The following table gives calculated values of Young's modulus, bulk modulus and volume per atom for 7 crystals that contain silicon. The calculations were carried out in UPET 0.3.1 at the PET-OMat-S level.

```
crystal        structure  Young's modulus (GPa)  bulk modulus (GPa)  volume per atom (Å³)
Si4Ge6SnPb            P1                     91                  57                24.749
CoNiSi2Ge2          P4mm                    105                 132                14.129
Ti4Ni4Si2GeSn         Pm                    175                 151                14.289
TaSiSn            P3_212                    187                 139                17.887
Co4Ni2PtIrSi8         Cm                    205                 182                12.705
Co4SiGe3              R3                    206                 163                12.072
HfIrSi             P-62m                    265                 209                15.840
```

The Young's modulus spans a range from 91 GPa for Si4Ge6SnPb up to 265 GPa for HfIrSi. Crystals with a higher bulk modulus tend to have a higher Young's modulus as well, although the trend is not strict. One pair that departs from this trend is Ti4Ni4Si2GeSn and TaSiSn. Although the bulk modulus of Ti4Ni4Si2GeSn is higher (151 GPa compared with 139 GPa), its Young's modulus of 175 GPa is lower than the 187 GPa found for TaSiSn. If only the 4 crystals that contain germanium are considered, the average Young's modulus is 144 GPa, whereas the other crystals give an average of 219 GPa.